## Table of crystals of space group R-3 with mean nearest-neighbour distance and band gap

Below are mean nearest-neighbour distance and band gap for 9 crystals of space group R-3. All numbers come from our own r2SCAN calculations in GPAW 26.7.0.

```
crystal,mean nearest-neighbour distance (Å),band gap (eV)
NaSbF6,1.94,6.45
Si3Ge,2.37,0.00
Ba3WO6,2.15,3.41
LiPF6,1.68,9.05
W6Mo,2.74,0.00
Sr3WO6,2.10,3.70
NaBiF6,2.04,4.00
LiBiF6,2.01,3.91
Ge,2.47,0.00
```

- We see a general tendency for a larger band gap to go with a smaller mean nearest-neighbour distance.
- Compare NaBiF6 with LiBiF6: the band gap of NaBiF6 is larger (4.00 eV against 3.91 eV), and still its mean nearest-neighbour distance is larger, at 2.04 Å against 2.01 Å.
- The 4 crystals that contain fluorine have a mean band gap of 5.85 eV. The others average 1.42 eV.